### Volume per atom and shear modulus in a set of crystals of three elements

All values in the table are calculated results: the volume per atom and shear modulus of 11 crystals of three elements, obtained with MACE-MPA-0+D3(BJ) in MACE.

```
crystal   structure  volume per atom (Å³)  shear modulus (GPa)
In3SbP2          Cc                 28.29                 22.9
Ca4TeSe3         Cm                 37.21                  5.3
YAlO3      P6_3/mmc                 11.85                 82.2
B6As5N         P31m                 12.48                 83.6
Al3InO6          Pc                  9.25                116.0
SiCO4         F-43m                 13.39                 70.5
Mg2SO4         P2/c                 14.62                 25.2
HfTiO4       Pmc2_1                 18.91                 25.9
Zr3Si3N8         R3                 11.56                 70.5
Si3GeC4       P-43m                 10.72                147.7
Si3SnC4       P-43m                 11.50                114.9
```

Of all the crystals in the table, Ca4TeSe3 has the largest volume per atom (37.21 Å³) and Al3InO6 the smallest (9.25 Å³). When we compare the shear modulus with the volume per atom, we see that a higher shear modulus usually comes with a smaller volume per atom. B6As5N and Zr3Si3N8 depart from this pattern. The shear modulus is higher for B6As5N (83.6 GPa) than for Zr3Si3N8 (70.5 GPa), yet the volume per atom of B6As5N, at 12.48 Å³, is larger than the 11.56 Å³ found for Zr3Si3N8.